## Results for crystals of four elements: formation energy and volume per atom

We have now completed PBE calculations in CP2K 2026.2 for 15 crystals of four elements, and the table below gives the resulting formation energy and volume per atom for each of them.

<table>
<tr><th>crystal</th><th>structure</th><th>formation energy (eV/atom)</th><th>volume per atom (Å³)</th></tr>
<tr><td>BaCaZr2O6</td><td>P4/mmm</td><td>−3.21</td><td>14.82</td></tr>
<tr><td>Sc2AlGaO6</td><td>Cm</td><td>−2.85</td><td>11.41</td></tr>
<tr><td>Sr3Ta2SnO9</td><td>P4/mmm</td><td>−2.64</td><td>13.98</td></tr>
<tr><td>Ta2MnSnO8</td><td>C2/m</td><td>−2.23</td><td>15.20</td></tr>
<tr><td>Sr2CuTeO2</td><td>P4/mmm</td><td>−1.73</td><td>20.26</td></tr>
<tr><td>InGaZnO4</td><td>R3m</td><td>−1.60</td><td>12.31</td></tr>
<tr><td>Ga2InBiO6</td><td>P-3m1</td><td>−1.46</td><td>13.09</td></tr>
<tr><td>Sc2GeSeS3</td><td>Imm2</td><td>−1.35</td><td>21.75</td></tr>
<tr><td>CaRuSO2</td><td>P4/mmm</td><td>−1.28</td><td>15.19</td></tr>
<tr><td>YSc2InN4</td><td>P4mm</td><td>−1.26</td><td>12.85</td></tr>
<tr><td>Cs2AlCuI6</td><td>P4/mmm</td><td>−0.98</td><td>39.87</td></tr>
<tr><td>HfSi4GeN8</td><td>I-4</td><td>−0.87</td><td>10.93</td></tr>
<tr><td>AlGa3AsP3</td><td>Cm</td><td>−0.48</td><td>21.68</td></tr>
<tr><td>CsAu3AsCl</td><td>P3m1</td><td>−0.36</td><td>33.30</td></tr>
<tr><td>VSi4SnC4</td><td>Imm2</td><td>0.31</td><td>13.39</td></tr>
</table>

The volume per atom ranges from 10.93 Å³ for HfSi4GeN8 up to 39.87 Å³ for Cs2AlCuI6. Knowing the formation energy of a crystal in this table tells us little about its volume per atom. For the rest of the table the mean volume per atom is 16.42 Å³, whereas for the 3 crystals that contain aluminium it is 24.32 Å³. It should be kept in mind that these calculations say nothing about whether every crystal listed can be synthesised, and some are known only from theory.